Calculations with PBEsol in VASP gave the work function, surface energy and density of states near the Fermi level of the 6 films with (100) faces listed here.

```
crystal        crystal structure    film  work function (eV)  surface energy (J/m²)  DOS within 0.2 eV of the Fermi level (states/eV per atom)
YMnAl(100)                P4/nmm  10.5 Å                3.68                    1.5                                                        1.0
CaMn2Ge2(100)             I4/mmm   3.9 Å                3.97                    1.6                                                        0.7
Ti2SeS(100)                 Imm2   4.9 Å                3.97                    1.5                                                        0.9
TiTaSi4(100)                C2/m  13.6 Å                4.39                    1.7                                                        0.6
WMoSi4(100)                 C2/m  15.7 Å                4.52                    2.7                                                        0.3
NiCu5(100)                  C2/m  15.0 Å                4.52                    1.9                                                        0.5
```

The table showed a tendency for crystals of higher density of states near the Fermi level to have a lower surface energy.